I calculated the c-axis phonon-limited resistivities at 300 K for 6 crystals of space group R-3m that contain palladium with r2SCAN, using the unnamed code, and list the results below. The mean atomic mass column comes from the formula alone, not from the calculations.

| crystal | c-axis phonon-limited resistivity at 300 K (μΩ cm) | mean atomic mass (u) |
|---|---|---|
| PdRhO2 | 2621.3 | 60 |
| CoPdO2 | 961.2 | 49 |
| PdIrO2 | 633.6 | 83 |
| Pd | 24.0 | 106 |
| Hf2Al3Pd | 21.3 | 91 |
| Pd5Pt3 | 11.9 | 140 |

On the whole, the c-axis phonon-limited resistivity at 300 K falls as the mean atomic mass rises, though not for every pair. The tendency does not hold for PdRhO2 and CoPdO2. Although PdRhO2 has the higher mean atomic mass, 60 u compared with 49 u, its c-axis phonon-limited resistivity at 300 K of 2621.3 μΩ cm is higher than the 961.2 μΩ cm of CoPdO2.